The table below lists the mean nearest-neighbour distance and effective electron mass of 8 crystals of space group C2/m, calculated with PBEsol in SIESTA 5.4.2.

```
crystal    mean nearest-neighbour distance (Å)  electron mass (mₑ)
Na5LiF6                                   2.23               0.580
Al2O3                                     1.80               0.376
Mg4ZnS5                                   2.57               0.338
ZrHf2SnO8                                 2.18               1.236
ZrHf4O10                                  2.18               0.962
MgGeO3                                    1.82               0.328
LaGaAu2O4                                 2.04               0.311
Mg3ZnSe4                                  2.70               0.255
```

The effective electron mass and the mean nearest-neighbour distance show no clear relation in this table. Of all entries, Mg3ZnSe4 shows the largest mean nearest-neighbour distance and Al2O3 the smallest, with values of 2.70 Å and 1.80 Å.